Computed band gap and formation energy of crystals of space group P3m1 that contain oxygen

I computed band gap and formation energy for 8 crystals of space group P3m1 that contain oxygen with PBEsol, using GPAW. The results are in the table.

```
crystal	band gap (eV)	formation energy (eV/atom)
Y3ScO6	3.661	-3.5850
Zr2SiGeO8	3.853	-2.5809
Hf2Cd3SnO9	0.204	-1.9394
SiGeSn4O8	1.310	-1.4257
Zn4SO3	0.000	-1.2063
SiGePb2O8	0.000	-1.0970
IrTeO	0.000	-0.0053
CdSiCO	0.000	0.2797
```

A higher formation energy tends to go with a smaller band gap, though not in every case. One exception: Zr2SiGeO8 has a higher formation energy than Y3ScO6, −2.5809 eV/atom against −3.5850 eV/atom, but its band gap is larger, 3.853 eV against 3.661 eV.